Crystals that contain cadmium compared by elastic constant C44, band gap, density and volume per atom

The table lists elastic constant C44, band gap, density and volume per atom for 6 crystals that contain cadmium. All values were calculated with PBE+D3(BJ) in SIESTA 5.4.2.

| crystal | structure | C44 (GPa) | band gap (eV) | density (g/cm³) | volume per atom (Å³) |
|---|---|---|---|---|---|
| Zn3CdO4 | P-43m | 49.52 | 0.480 | 5.98 | 12.9 |
| ZnCdHgS3 | P3m1 | 15.75 | 0.698 | 5.51 | 23.8 |
| ZnCdSe2 | P3m1 | 15.08 | 0.857 | 5.37 | 26.0 |
| MgZnCd2Te4 | I-4 | 14.90 | 1.334 | 5.20 | 32.9 |
| Cs2CdCl2F2 | I4/mmm | 5.41 | 3.610 | 3.97 | 29.1 |
| Cs2CdF4 | I4/mmm | 8.14 | 4.167 | 5.04 | 21.4 |

At the top for elastic constant C44 stands Zn3CdO4, with 49.52 GPa. At the bottom stands Cs2CdCl2F2, with 5.41 GPa. Sorted by elastic constant C44, the crystals fall in exactly the same order as sorted by density.